Below you'll find the density, volume per atom and band gap of 12 crystals of three elements. Everything was calculated in the unnamed code at the PBE0 level. The mean atomic mass follows directly from the chemical formula, so no calculation was needed for it.

```
crystal         structure  mean atomic mass (u)  density (g/cm³)  volume per atom (Å³)  band gap (eV)
Cs2SnI6             Fm-3m                127.33             4.58                 46.12            1.6
Cd2TeSe             P-4m2                107.85             5.59                 32.02            1.9
MgHgSe2             P-4m2                 95.71             5.71                 27.85            2.1
GaGeTe               R-3m                 89.98             5.20                 28.73            1.5
Ga3BAs4              Amm2                 64.96             5.29                 20.37            1.6
BaHCl              P4/nmm                 57.93             4.12                 23.32            5.1
BaZrO3   cubic perovskite                 55.31             6.24                 14.73            5.5
Mg3SnO              Pm-3m                 41.52             4.20                 16.41            1.1
Al2GaP3              P3m1                 36.10             2.93                 20.46            2.9
Mg2SO                P3m1                 24.17             2.38                 16.87            3.4
LiHS                 Ama2                 13.34             1.41                 15.70            5.4
H4NF               P6_3mc                  6.17             1.01                 10.14            8.6
```

Of all the crystals listed, Cs2SnI6 comes out with the largest volume per atom, 46.12 Å³, while H4NF has the smallest, 10.14 Å³. Roughly speaking, crystals with a larger volume per atom tend to have a higher mean atomic mass too. One exception is Mg2SO against BaZrO3: Mg2SO has the larger volume per atom (16.87 Å³ versus 14.73 Å³), but its mean atomic mass is lower, 24.17 u versus 55.31 u. The 3 crystals that contain oxygen have a mean volume per atom of 16.00 Å³, the rest 24.97 Å³.